Calculated here with PBE+D3(BJ) in VASP 6.6.1: substitution energy and change in volume per atom of 11 vanadium-doped crystals, one row per crystal.

| crystal | crystal structure | defect | substitution energy (eV) | change in volume (%) |
|---|---|---|---|---|
| HfTiSe4 | P-3m1 | V-doped, cell of 24 atoms | 1.625 | −0.8 |
| WSeS | P-6m2 | V-doped, cell of 36 atoms | −0.277 | −0.7 |
| PtSnSe2S2 | P3m1 | V-doped, cell of 24 atoms | −0.626 | −2.7 |
| TiSnS4 | P-3m1 | V-doped, cell of 24 atoms | 1.762 | −1.2 |
| WMo2S6 | Cm | V-doped, cell of 27 atoms | −0.006 | −1.5 |
| MoSnS4 | P-6m2 | V-doped, cell of 24 atoms | −0.089 | −0.9 |
| TaWS4 | P-6m2 | V-doped, +1% biaxial strain in the (0001) plane, cell of 24 atoms | 0.571 | −0.5 |
| MoTeS | Cm | V-doped, cell of 27 atoms | 0.093 | −1.2 |
| NbMoS4 | P-6m2 | V-doped, cell of 24 atoms | 0.500 | −1.4 |
| WS2 | P6_3/mmc | V-doped, cell of 24 atoms | −0.122 | −1.1 |
| W2Mo2Se7S | P3m1 | V-doped, cell of 36 atoms | −0.262 | −0.6 |

Looking down the change in volume per atom column, the values run from −2.7 % for V-doped PtSnSe2S2 to −0.5 % for V-doped TaWS4. For this set, substitution energy shows no obvious dependence on change in volume per atom. Those that contain tin, 3 in number, average a change in volume per atom of −1.6 %. For the other crystals the mean is −1.0 %. Defect energies are for neutral defects, with atoms exchanged with the pure elements.